## Minimum optical phonon frequency, lattice parameter c, mean nearest-neighbour distance and Fermi velocity across crystals of the NiAs type

The table below lists the minimum optical phonon frequency, lattice parameter c, mean nearest-neighbour distance and Fermi velocity of 12 crystals of the NiAs type. All values were calculated with PBE in VASP.

```
crystal  min. optical phonon at Γ (cm⁻¹)   c (Å)  mean nearest-neighbour distance (Å)  mean Fermi velocity (×10⁵ m/s)
FePd                               66.50  8.6942                                 2.68                             3.5
NiPd                               69.66  8.4964                                 2.63                             2.2
TaGe                               95.72  8.2628                                 2.73                             5.1
SnSe                              -68.08  7.5005                                 3.05                             5.8
ZrSe                              158.81  7.4589                                 2.76                             4.2
RhPb                               98.93  5.8276                                 2.78                             7.2
PdTe                               71.92  5.7316                                 2.82                             5.8
AuHg                               62.13  5.4920                                 2.84                            11.5
NiBi                               90.08  5.2611                                 2.69                             5.9
FeTe                              112.81  5.0706                                 2.62                             2.7
NiP                               101.94  4.8974                                 2.34                             5.6
NbCu                              132.79  4.7160                                 2.48                             2.6
```

The Fermi velocity ranges from 2.2 ×10⁵ m/s for NiPd to 11.5 ×10⁵ m/s for AuHg. The Fermi velocity and the mean nearest-neighbour distance tend to increase together. NiP and FePd run against this tendency. NiP has the higher Fermi velocity (5.6 ×10⁵ m/s against 3.5 ×10⁵ m/s), yet its mean nearest-neighbour distance is smaller (2.34 Å against 2.68 Å). RhPb and SnSe form a second exception. RhPb has the higher Fermi velocity of the two, at 7.2 ×10⁵ m/s against 5.8 ×10⁵ m/s. Its mean nearest-neighbour distance, however, is smaller than that of SnSe, at 2.78 Å against 3.05 Å. Imaginary phonon frequencies appear in the table with a minus sign. A structure with such a mode is not stable in its present form.